This table gives the volume per atom and density of 12 crystals of space group P2_1/c. The values are results of calculations with PET-OMat-S+D3(BJ) in UPET 0.3.1.

```
crystal    volume per atom (Å³)  density (g/cm³)
CsInTe3                    40.6              5.2
VTeO4                      12.7              5.3
AlH3O3                      7.2              2.6
InH3O3                      9.5              4.1
NaBH4O4                     8.6              2.0
K2Li3GaO4                  12.2              3.2
GaH3O3                      7.9              3.6
ScH3O3                      8.9              2.5
BiBr3                      35.4              5.3
CdP4                       19.9              3.9
CuAgF4                     13.0              5.3
RbInBr4                    34.4              4.2
```

A trend is visible. Crystals with a larger volume per atom mostly show a higher density. Not every pair follows this. RbInBr4 has a volume per atom of 34.4 Å³, and VTeO4 one of 12.7 Å³. The density of RbInBr4 is lower, however, at 4.2 g/cm³ compared with 5.3 g/cm³. Density can be computed directly. Divide the mean atomic mass in u by the volume per atom in Å³. Then multiply by 1.6605 to obtain g/cm³. On average, the volume per atom is 9.6 Å³ for the 7 crystals that contain oxygen, and 28.7 Å³ for the rest. The series AlH3O3 7.2 Å³, GaH3O3 7.9 Å³, InH3O3 9.5 Å³ follows one group downwards. At each step the volume per atom becomes larger.